For 7 crystals of space group P-3m1, the table gives the densities of states near the Fermi level as obtained from r2SCAN+rVV10 calculations carried out with VASP 6.6.1. The geometries entering these calculations come from an earlier relaxation with PBEsol. Unlike the other columns, the mean atomic mass needs no calculation. It is fixed by the formula alone.

```
crystal   DOS within 0.2 eV of the Fermi level (states/eV per atom)  mean atomic mass (u)
TaNbP2                                                         0.47                  84.0
TaNbN2                                                         0.48                  75.5
HfMo2N3                                                        0.47                  68.7
TiMo2CN2                                                       0.46                  46.6
YAl2Si2                                                        0.30                  39.8
SrAl2Si2                                                       0.10                  39.6
CaAl2Si2                                                       0.10                  30.0
```

There is a general tendency in the table for the density of states near the Fermi level to be higher when the mean atomic mass is higher. An exception is found in TaNbP2 and TaNbN2, where the crystal with the higher mean atomic mass, TaNbP2 (84.0 u against 75.5 u), has the lower density of states near the Fermi level, 0.47 states/eV per atom against 0.48 states/eV per atom. The mean density of states near the Fermi level is 0.17 states/eV per atom for the 3 crystals that contain silicon and 0.47 states/eV per atom for all other crystals in the table. Although the mean atomic mass is almost equal for YAl2Si2 (39.8 u) and SrAl2Si2 (39.6 u), the density of states near the Fermi level differs markedly, 0.30 states/eV per atom against 0.10 states/eV per atom.